This table lists the densities of states near the Fermi level of 15 crystals of space group P4/mmm, which I calculated with SCAN in VASP 6.6.1. The structures used here had already been relaxed with PBEsol. Unlike the other columns, the mean atomic mass needs no calculation beyond the formula.

```
crystal    DOS within 0.2 eV of the Fermi level (states/eV per atom)  mean atomic mass (u)
Pt7Rh                                                          0.939                183.56
Ir2SiGe                                                        0.432                121.29
InTlAs2                                                        0.372                117.26
ZnAlRe2                                                        0.838                116.20
Au4BN2Cl                                                       0.174                107.77
Ti2AgPt                                                        1.196                 99.67
TaRuPb2O6                                                      0.210                 79.24
NiMo                                                           0.959                 77.32
HfTaNb2N4                                                      0.419                 75.16
HfWO4                                                          0.621                 71.05
TiNbCo6                                                        0.683                 61.80
CsVO2                                                          0.758                 53.96
Sc6AlHgC2                                                      0.584                 52.13
SrCoAsO2                                                       0.610                 50.69
Al4NiCu3                                                       0.220                 44.66
```

I could not find a clear link between the density of states near the Fermi level and the mean atomic mass in these data. In this table Ti2AgPt reaches the highest density of states near the Fermi level, 1.196 states/eV per atom, while Au4BN2Cl has the lowest density of states near the Fermi level, 0.174 states/eV per atom. Calculations of this kind do not show whether all of these crystals can be made, and some of them exist only on paper.